Calculated ionisation energy and electron affinity for films with (100) faces

For 7 films with (100) faces, the table gives the ionisation energy and electron affinity as calculated in GPAW 26.7.0 at the HSE06@PBE level. All structures had been relaxed beforehand with PBE.

| crystal | crystal structure | film | ionisation energy (eV) | electron affinity (eV) |
|---|---|---|---|---|
| SrI2(100) | Pnma | 18.9 Å | 6.89 | 2.14 |
| SiO2(100) | rutile | 10.6 Å | 9.98 | 3.44 |
| Ga2AsP(100) | Pmn2_1 | 4.0 Å | 6.09 | 3.47 |
| InAlN2(100) | Pna2_1 | 11.5 Å | 6.09 | 4.11 |
| ZrO2(100) | Pca2_1 | 8.0 Å | 8.37 | 2.77 |
| BaS2(100) | Cmmm | 8.6 Å | 4.06 | 2.13 |
| GeSe2(100) | Fdd2 | 9.8 Å | 5.99 | 4.06 |

InAlN2(100) has the largest electron affinity in the table, 4.11 eV, and BaS2(100) has the smallest electron affinity, 2.13 eV. In this table the ionisation energy and the electron affinity show no clear relation.